Maximum atomic spin moment, gap between filled and empty levels and outward shift of the neighbours of aluminium vacancies in crystals that contain nitrogen

This entry lists 8 aluminium vacancies in crystals that contain nitrogen together with their maximum atomic spin moment, gap between filled and empty levels and outward shift of the neighbours, which I obtained from PBE calculations in the unnamed plane-wave code.

| crystal | crystal structure | defect | max. spin moment of an atom (μB) | gap between filled and empty levels (eV) | mean outward shift of neighbours (Å) |
|---|---|---|---|---|---|
| AlN | – | Al vacancy, sheet, cell of 31 atoms | 0.575 | 0.00 | 0.1 |
| TaAlN2O | Cc | Al vacancy, cell of 39 atoms | 0.555 | 0.00 | 0.2 |
| AlGaInN3 | Cm | Al vacancy (site 1 of 2), cell of 23 atoms | 0.605 | 0.00 | 0.3 |
| TaNbAl2N4O2 | P1 | Al vacancy (site 1 of 2), cell of 29 atoms | 0.605 | 0.00 | 0.2 |
| AlGa2N3 | P6_3mc | Al vacancy, cell of 47 atoms | 0.518 | 0.06 | 0.2 |
| ZnAl6SiN8 | Pm | Al vacancy (site 1 of 4), cell of 31 atoms | 0.531 | 0.12 | 0.2 |
| AlGaIn2N4 | Pm | Al vacancy, cell of 31 atoms | 0.478 | 0.18 | 0.3 |
| YSc2Al3N6 | Cm | Al vacancy (6-fold site), cell of 23 atoms | 0.220 | 0.23 | 0.2 |

Crystals with a larger gap between filled and empty levels mostly have a smaller maximum atomic spin moment, though not without exceptions. The Al vacancy in ZnAl6SiN8 does not fit this: its gap between filled and empty levels is larger than that of the Al vacancy in AlGa2N3 (0.12 eV against 0.06 eV), yet its maximum atomic spin moment is larger (0.531 μB against 0.518 μB).